# Crystals of three elements, calculated maximum zone-centre phonon frequency without LO shift and elastic constant C33

Calculated values (PBE+D3(BJ), VASP) of the maximum zone-centre phonon frequency without LO shift and elastic constant C33 are listed for 16 crystals of three elements.

```
crystal   structure  max. phonon at Γ, no LO shift (cm⁻¹)  C33 (GPa)
PtTeSe         P3m1                                188.46      76.14
SnSeS         P-3m1                                321.88      30.35
GaInS2         P3m1                                323.50      38.46
Pt2SnS6       P-31m                                332.59      25.80
ZrSiTe       P4/nmm                                337.58      70.68
ReSeS         P-6m2                                343.11      72.21
Al3SbAs2      I-4m2                                370.34      96.52
PtPBr          P3m1                                376.80      23.56
Sc2Zn2S5      P-3m1                                380.35      80.05
ReSnS4        P-6m2                                397.16      51.15
Mo2SeS3        P3m1                                461.40      66.27
CuSnO2         I4mm                                493.15     111.83
CrMoS4        P-6m2                                499.48      59.87
K3HI2        P4/mmm                                651.25      15.17
Be3CS          P3m1                                744.52      62.72
Na3HI2       P4/mmm                                910.47      21.91
```

Maximum zone-centre phonon frequency without LO shift: maximum 910.47 cm⁻¹ (Na3HI2), minimum 188.46 cm⁻¹ (PtTeSe). In this table, elastic constant C33 and maximum zone-centre phonon frequency without LO shift show no clear relation.